Outward shift of the neighbours and maximum shift of a host atom of zinc vacancies in crystals that contain oxygen

The table below lists the outward shift of the neighbours and maximum shift of a host atom of 13 zinc vacancies in crystals that contain oxygen. I calculate all values with PBEsol in Quantum ESPRESSO.

| crystal | crystal structure | defect | mean outward shift of neighbours (Å) | max. shift of a host atom (Å) |
|---|---|---|---|---|
| Zn2Al3GaO8 | R-3m | Zn vacancy, cell of 27 atoms | 0.085 | 0.106 |
| ZnAl2O4 | spinel | Zn vacancy, cell of 27 atoms | 0.089 | 0.092 |
| Mg2ZnO3 | P-3m1 | Zn vacancy, +3% biaxial strain in the (0001) plane, cell of 23 atoms | 0.109 | 0.113 |
| ZnPbO2 | P4/nmm | Zn vacancy, cell of 31 atoms | 0.133 | 0.223 |
| Mg3ZnO4 | Pm-3m | Zn vacancy, cell of 31 atoms | 0.143 | 0.143 |
| Zn3CdO4 | P3m1 | Zn vacancy (site 1 of 3), cell of 31 atoms | 0.159 | 0.173 |
| ZnO | zinc blende | Zn vacancy, cell of 31 atoms | 0.169 | 0.169 |
| MgZn3O4 | Pm | Zn vacancy (site 2 of 3), cell of 31 atoms | 0.194 | 0.216 |
| Zn3BeO4 | I-42m | Zn vacancy (site 1 of 2), cell of 31 atoms | 0.216 | 0.216 |
| MgZn4CdO6 | P3m1 | Zn vacancy (site 3 of 4), cell of 35 atoms | 0.234 | 0.259 |
| MgZnO2 | P-4m2 | Zn vacancy, cell of 31 atoms | 0.238 | 0.243 |
| Zn5CdO6 | R3 | Zn vacancy (site 1 of 3), cell of 23 atoms | 0.242 | 0.498 |
| ZnCdO2 | R3m | Zn vacancy, cell of 27 atoms | 0.386 | 0.435 |

The Zn vacancy in Zn2Al3GaO8 has the smallest outward shift of the neighbours, 0.085 Å, and the Zn vacancy in ZnCdO2 the largest, 0.386 Å. Crystals with a larger maximum shift of a host atom mostly have a larger outward shift of the neighbours as well, though not without exception. The Zn vacancy in ZnPbO2 and the Zn vacancy in ZnO go against this: the Zn vacancy in ZnPbO2 has the larger maximum shift of a host atom (0.223 Å against 0.169 Å), yet its outward shift of the neighbours is smaller, 0.133 Å against 0.169 Å. Averaged over the crystals that contain cadmium, 4 in all, the outward shift of the neighbours is 0.255 Å. For the rest it is 0.153 Å.